## Exercise: densities of crystals that contain silicon

This exercise uses calculated data for 12 crystals that contain silicon. The table gives densities, obtained with PBEsol in the unnamed plane-wave code. Note on the mass column: it comes from the formula alone, not from the calculations.

\begin{tabular}{lrrr}
\hline
crystal & structure & density (g/cm³) & mean atomic mass (u) \\
\hline
Ni11Si4 & I4/mmm & 7.8 & 50.5 \\
CoSi & P4/mmm & 6.9 & 43.5 \\
Mn3SiN & Pm-3m & 6.9 & 41.4 \\
CoSi2 & P6/mmm & 5.3 & 38.4 \\
ZrSi2 & Cmcm & 5.0 & 49.1 \\
Ti3Si & P6\_3/mmc & 4.7 & 42.9 \\
Si2GeSn & P-4m2 & 4.3 & 61.9 \\
TiSi2 & Cmmm & 4.0 & 34.7 \\
ZnSiP2 & chalcopyrite & 3.5 & 38.9 \\
TiSi & zinc blende & 2.7 & 38.0 \\
SiO2 & P4\_32\_12 & 2.2 & 20.0 \\
Li2Si & R-3m & 1.4 & 14.0 \\
\hline
\end{tabular}

The density and the mean atomic mass go roughly hand in hand here. A higher density generally comes with a higher mean atomic mass. Mn3SiN and Si2GeSn run against this tendency. Although Mn3SiN has the higher density (6.9 g/cm³, compared with 4.3 g/cm³ for Si2GeSn), its mean atomic mass of 41.4 u is lower than the 61.9 u of Si2GeSn.

Why is Si2GeSn less dense than Mn3SiN? It is not because its atoms are lighter, since they are heavier. Its atoms simply occupy more space: 24.03 Å³ for Si2GeSn against 9.94 Å³ for Mn3SiN. That difference in volume accounts for the lower density. For Ni11Si4 the density is 7.8 g/cm³, the highest value in the table. For Li2Si it is 1.4 g/cm³, the lowest value.